## Calculated density and maximum zone-centre phonon frequency without LO shift of crystals of space group C2/m

We report the density and maximum zone-centre phonon frequency without LO shift of 15 crystals of space group C2/m, calculated at the SevenNet-l3i5+D3(BJ) level with SevenNet.

```
crystal,density (g/cm³),"max. phonon at Γ, no LO shift (cm⁻¹)"
Cr2CuAgO4,6.010,617
AgSO3F,3.923,1197
Al4GeO8,3.934,874
Na2HfZnO4,6.356,602
MgGeO3,4.693,811
Sc4InN5,5.257,623
Zn3Bi2S2Cl8,4.457,371
AgBiCl4,4.635,240
LaMg2TaO6,5.746,789
YAlN2,5.098,665
LaTaPb2O6,8.899,735
AlInCu2O4,5.808,718
Li2YBiS4,4.559,296
YSc2In3N6,6.681,589
As2Se3,5.569,236
```

We find no clear connection between the maximum zone-centre phonon frequency without LO shift and the density in this set.